This table holds 13 crystals of space group P-4m2 that contain antimony. The minimum optical phonon frequency and volume per atom shown for each were calculated with PBEsol in GPAW 26.7.0.

```
crystal	min. optical phonon at Γ (cm⁻¹)	volume per atom (Å³)
GaBSb2	56.1	22.747
AlBSb2	64.4	23.115
InBSb2	36.5	25.127
Ga2SbAs	58.6	25.761
Al2SbAs	73.6	25.921
AlSbAs2	37.9	27.370
In4SbAsP2	39.3	28.072
GaAlSb2	55.8	28.839
In2SbP	47.4	29.532
Al2GaIn3Sb6	33.2	31.440
AlTlSb2	35.0	32.468
In3AgSb2Te2	28.9	33.565
AlBiSb2	32.4	35.172
```

Of all entries, Al2SbAs has the highest minimum optical phonon frequency, at 73.6 cm⁻¹, and In3AgSb2Te2 the lowest, at 28.9 cm⁻¹. I see a tendency for minimum optical phonon frequency and volume per atom to move in opposite directions, with some exceptions. Compare GaAlSb2 with InBSb2: with minimum optical phonon frequency values of 55.8 cm⁻¹ and 36.5 cm⁻¹, the minimum optical phonon frequency of GaAlSb2 is higher. Its volume per atom, however, is larger, at 28.839 Å³ against 25.127 Å³. Al2SbAs and GaBSb2 do not follow the tendency either: Al2SbAs has the higher minimum optical phonon frequency (73.6 cm⁻¹ against 56.1 cm⁻¹), yet its volume per atom is larger (25.921 Å³ against 22.747 Å³). I find a steady decrease in the minimum optical phonon frequency along AlBSb2 64.4 cm⁻¹, GaBSb2 56.1 cm⁻¹, InBSb2 36.5 cm⁻¹, a series in which just one element moves down a group. A similar minimum optical phonon frequency does not guarantee a similar volume per atom. For GaBSb2 I get 56.1 cm⁻¹ and 22.747 Å³, for GaAlSb2 55.8 cm⁻¹ and 28.839 Å³. Among the 5 crystals that contain indium, the minimum optical phonon frequency averages 37.1 cm⁻¹. The remaining crystals average 51.7 cm⁻¹.